**Elastic constant C33, elastic constant C44 and longitudinal speed of sound for a set of crystals that contain germanium**

We have now completed PBEsol calculations in VASP 6.6.1 for 12 crystals that contain germanium, and the table below gives the resulting elastic constant C33, elastic constant C44 and longitudinal speed of sound for each of them.

```
crystal             C33 (GPa)  C44 (GPa)  longitudinal speed of sound (km/s)
W2SiGe (P-6m2)          409.3     205.49                                 5.4
Co3NiSi3Ge (R3)         364.2      97.19                                 6.9
SiGe2C (P-4m2)          205.5      95.10                                 6.7
Si7Ge8Sn (P-4m2)        129.4      63.18                                 5.9
Sc2GeTe (R-3m)          114.2      58.55                                 4.9
MgZnGeSnO6 (R3)         242.9      57.58                                 6.7
GeSb2Te2Se2 (R-3m)       85.7      55.14                                 3.9
HfGeO3 (R3m)            129.8      44.64                                 5.2
GeSe (R3m)               58.0      42.50                                 4.1
GeSn3Se4 (R3m)           59.0      41.52                                 3.6
SiGe3Sn2 (P3m1)         123.5      32.79                                 4.6
SrLi2GeS4 (I-42m)        57.5      25.03                                 5.0
```

Looking across the table, the longitudinal speed of sound and the elastic constant C33 mostly move together, so that a higher longitudinal speed of sound usually comes with a higher elastic constant C33. Against this trend, SrLi2GeS4 combines a higher longitudinal speed of sound than GeSb2Te2Se2 (5.0 km/s versus 3.9 km/s) with an elastic constant C33 that is lower (57.5 GPa versus 85.7 GPa). The comparison of SiGe2C with W2SiGe also runs against the trend, since SiGe2C reaches a higher longitudinal speed of sound (6.7 km/s versus 5.4 km/s) but its elastic constant C33 (205.5 GPa) is lower than that of W2SiGe (409.3 GPa).